The table below holds maximum atomic spin moment and maximum gap near the Fermi level for 13 point defects in crystals that contain tantalum. All values were calculated with PBEsol using SIESTA. Before the runs, all structures had been relaxed with r2SCAN.

```json
[
  {"crystal": "TaAlO4", "crystal structure": "Pbcn", "defect": "Ta vacancy, cell of 47 atoms", "max. spin moment of an atom (μB)": 1.1, "max. gap near the Fermi level (eV)": 2.04},
  {"crystal": "TaNbAl2O8", "crystal structure": "Pnc2", "defect": "W-doped, cell of 48 atoms", "max. spin moment of an atom (μB)": 0.6, "max. gap near the Fermi level (eV)": 2.44},
  {"crystal": "CaTaAlO5", "crystal structure": "C2/c", "defect": "Cd-doped, cell of 32 atoms", "max. spin moment of an atom (μB)": 0.2, "max. gap near the Fermi level (eV)": 3.37},
  {"crystal": "YTaO4", "crystal structure": "C2/c", "defect": "Mg-doped, cell of 24 atoms", "max. spin moment of an atom (μB)": 0.1, "max. gap near the Fermi level (eV)": 3.96},
  {"crystal": "LuTaO4", "crystal structure": "P2/c", "defect": "Ta vacancy, cell of 23 atoms", "max. spin moment of an atom (μB)": 1.1, "max. gap near the Fermi level (eV)": 2.96},
  {"crystal": "LiTaO3", "crystal structure": "R3c", "defect": "Pd-doped, cell of 40 atoms", "max. spin moment of an atom (μB)": 0.7, "max. gap near the Fermi level (eV)": 1.16},
  {"crystal": "Ba2LaTaO6", "crystal structure": "Pmm2", "defect": "La-on-Ba antisite, cell of 30 atoms", "max. spin moment of an atom (μB)": 0.2, "max. gap near the Fermi level (eV)": 2.45},
  {"crystal": "SrTa2O6", "crystal structure": "P4/mmm", "defect": "Ta vacancy, cell of 35 atoms", "max. spin moment of an atom (μB)": 0.3, "max. gap near the Fermi level (eV)": 1.24},
  {"crystal": "Li2TaNbO6", "crystal structure": "R3", "defect": "Sn-doped, cell of 40 atoms", "max. spin moment of an atom (μB)": 0.2, "max. gap near the Fermi level (eV)": 3.30},
  {"crystal": "LaYTa2O8", "crystal structure": "C2", "defect": "Zr-doped, cell of 24 atoms", "max. spin moment of an atom (μB)": 0.2, "max. gap near the Fermi level (eV)": 3.91},
  {"crystal": "Ta2O5", "crystal structure": "Cmmm", "defect": "12.5% Pd", "max. spin moment of an atom (μB)": 0.3, "max. gap near the Fermi level (eV)": 0.70},
  {"crystal": "ScTaO4", "crystal structure": "P2/c", "defect": "Ca-doped, cell of 24 atoms", "max. spin moment of an atom (μB)": 0.1, "max. gap near the Fermi level (eV)": 3.94},
  {"crystal": "KTaO3", "crystal structure": "cubic perovskite", "defect": "8.33% N", "max. spin moment of an atom (μB)": 0.7, "max. gap near the Fermi level (eV)": 1.25}
]
```

- Range of maximum gap near the Fermi level: from 0.70 eV for Ta2O5 with 12.5% Pd to 3.96 eV for Mg-doped YTaO4.
- In most rows a larger maximum gap near the Fermi level goes with a smaller maximum atomic spin moment.
- The Ta vacancy in LuTaO4 and the Ta vacancy in SrTa2O6 go against the trend. Maximum gap near the Fermi level: 2.96 eV and 1.24 eV. Maximum atomic spin moment: 1.1 μB and 0.3 μB, so the maximum atomic spin moment of the Ta vacancy in LuTaO4 is larger.
- The Ta vacancy in TaAlO4 and Ta2O5 with 12.5% Pd also go against the trend: the Ta vacancy in TaAlO4 has the larger maximum gap near the Fermi level (2.04 eV vs. 0.70 eV), but its maximum atomic spin moment is larger (1.1 μB vs. 0.3 μB).